The following table gives calculated elastic constant C44 and formation energy for 10 crystals that contain barium. The calculations used MACE-MPA-0 and were carried out in MACE 0.3.16. The mean atomic mass is listed for reference only. It is taken from the formula and was not calculated.

```
crystal	C44 (GPa)	formation energy (eV/atom)	mean atomic mass (u)
Ba2AlOsO6 (Fm-3m)	98	-2.3775	58.79
BaSrHf2O6 (Fm-3m)	88	-3.5218	67.79
Ba3HfSn2O9 (P4/mmm)	84	-2.7300	64.79
KBaNbSnO6 (F-43m)	84	-2.4694	48.40
Ba3ZrPb2O9 (P-3m1)	68	-2.3577	70.77
Ba2ZrNbO6 (P4/mmm)	64	-3.1307	55.48
BaPbO3 (cubic perovskite)	46	-1.8276	78.51
BaLiP (P-62m)	28	-0.8378	58.41
Ba3GeSe4 (Pm-3m)	15	-1.4638	100.06
BaPbP (P-6m2)	15	-0.5137	125.17
```

The table shows an inverse tendency between formation energy and elastic constant C44. A higher formation energy mostly comes with a lower elastic constant C44. A counterexample: Ba2AlOsO6 (formation energy −2.3775 eV/atom, elastic constant C44 98 GPa) and Ba2ZrNbO6 (formation energy −3.1307 eV/atom, elastic constant C44 64 GPa). The formation energy of Ba2AlOsO6 is higher, yet its elastic constant C44 is higher. The 7 crystals that contain oxygen have a mean elastic constant C44 of 76 GPa. The others average 19 GPa.